The table lists the band gaps of 10 crystals of two elements, calculated with LAK in VASP. A relaxation with PBEsol precedes these calculations and supplies the structures. The calculations do not produce the mean atomic mass. It follows from the formula.

| crystal | mean atomic mass (u) | band gap (eV) |
|---|---|---|
| LiH (rock salt) | 4.0 | 3.9 |
| Nb2O5 (Cmmm) | 38.0 | 2.1 |
| RuS2 (Pnnm) | 55.1 | 1.0 |
| Si2Ge (Cm) | 42.9 | 1.1 |
| B4C (Cm) | 11.1 | 3.4 |
| WSi2 (P6_222) | 80.0 | 0.2 |
| TaAl2 (I4/mmm) | 78.3 | 0.0 |
| MoN (P6_3/mmc) | 55.0 | 0.0 |
| SiC (Cm) | 20.0 | 0.0 |
| InAu2 (P6_3/mmc) | 169.6 | 0.0 |

The mean atomic mass and the band gap tend to move in opposite directions: a higher mean atomic mass usually comes with a smaller band gap. Compare RuS2 with SiC: the mean atomic mass is 55.1 u for RuS2 and 20.0 u for SiC, while the band gap is 1.0 eV and 0.0 eV. So the crystal with the higher mean atomic mass here has the larger band gap.